**Table of Fermi velocities for crystals of space group P4/mmm**

The Fermi velocities shown here for 11 crystals of space group P4/mmm come from optB88-vdW calculations run in VASP 6.6.1. PBEsol was used beforehand to relax the crystal structures. The mean atomic mass is not a calculated result but follows from the formula.

| crystal | mean atomic mass (u) | mean Fermi velocity (×10⁵ m/s) |
|---|---|---|
| HfTaC2 | 95.87 | 7.964 |
| MnFe3 | 55.62 | 2.468 |
| FeNi | 57.27 | 4.353 |
| Zn2AgAu | 108.90 | 14.239 |
| V2MnFe | 53.17 | 2.537 |
| MnAl2Co | 41.96 | 3.194 |
| ZrHfN2 | 74.43 | 9.999 |
| Tl2BiSb | 184.88 | 6.391 |
| Mg2AgAu | 88.36 | 12.217 |
| CoRuSi2 | 54.04 | 3.993 |
| NbAg | 100.39 | 5.466 |

As a rule, a higher Fermi velocity goes with a higher mean atomic mass in this table, though not in every case. Not every pair follows this. For ZrHfN2, the Fermi velocity is higher than for NbAg (9.999 ×10⁵ m/s against 5.466 ×10⁵ m/s), but the mean atomic mass is lower (74.43 u against 100.39 u). Of all entries, Zn2AgAu has the highest Fermi velocity, at 14.239 ×10⁵ m/s, and MnFe3 the lowest, at 2.468 ×10⁵ m/s.